This table covers 7 crystals of space group P-43m. For each, the formation energy and density of states near the Fermi level were computed with LDA. CP2K was used.

| crystal | formation energy (eV/atom) | DOS within 0.2 eV of the Fermi level (states/eV per atom) |
|---|---|---|
| Ge7C | 0.3126 | 0.075 |
| MnInF4 | -2.1282 | 0.212 |
| GaSb3N4 | 0.5580 | 0.502 |
| Ge5Sn3 | 0.0511 | 0.048 |
| Sn5C3 | 1.0220 | 0.137 |
| In3BSb4 | 0.1470 | 0.076 |
| TiAl3N4 | -1.5957 | 0.468 |

A clear link between formation energy and density of states near the Fermi level is not seen here. At the top of the range in density of states near the Fermi level stands GaSb3N4, with 0.502 states/eV per atom. At the bottom stands Ge5Sn3, with 0.048 states/eV per atom.